# Table of elastic constant C13, mean nearest-neighbour distance and elastic constant C12 for crystals of three elements

The data set covers 15 crystals of three elements. Their elastic constant C13, mean nearest-neighbour distance and elastic constant C12 are computed values, from PET-OMat-S calculations run in UPET. Unlike the other columns, the mean atomic mass comes straight from the composition and involves no calculation of the crystal.

```
crystal   structure  C13 (GPa)  mean nearest-neighbour distance (Å)  mean atomic mass (u)  C12 (GPa)
CsTi2P2      I4/mmm          8                                2.745                    58       39.3
Mg2AsBr         R3m          9                                2.584                    51       33.2
Ba2HfTe4     I4/mmm         22                                3.005                   138       14.7
Al2BiP         P3m1         31                                2.503                    73       31.9
ZnAlGa         R-3m         41                                2.599                    54       49.5
CaIr2As2     I4/mmm         55                                2.638                   115       87.7
Al2GaP3       I-4m2         57                                2.383                    36       28.9
In4CuAu        I422         58                                2.884                   120       47.8
TiCr3O6          R3        110                                1.994                    30      116.8
Ni3PtGe4     P4/mmm        114                                2.598                    83      117.4
NaLaPt10     P6/mmm        124                                2.763                   176      113.2
NbAlC2       P4/mmm        132                                2.200                    36       89.8
MnNi3Pt4       P4mm        137                                2.606                   126      156.1
Al2CoNi      I4/mmm        149                                2.468                    43       49.7
Ru6WMo        P-6m2        169                                2.691                   111      192.7
```

Ru6WMo has the highest elastic constant C12 of all entries, at 192.7 GPa. At the other end is Ba2HfTe4, with 14.7 GPa. On the whole, elastic constant C13 and elastic constant C12 rise together: where the elastic constant C13 is higher, the elastic constant C12 tends to be higher as well. One counter-example is Al2CoNi, whose elastic constant C13 of 149 GPa is higher than the 110 GPa of TiCr3O6. Even so, its elastic constant C12 is lower, at 49.7 GPa compared with 116.8 GPa.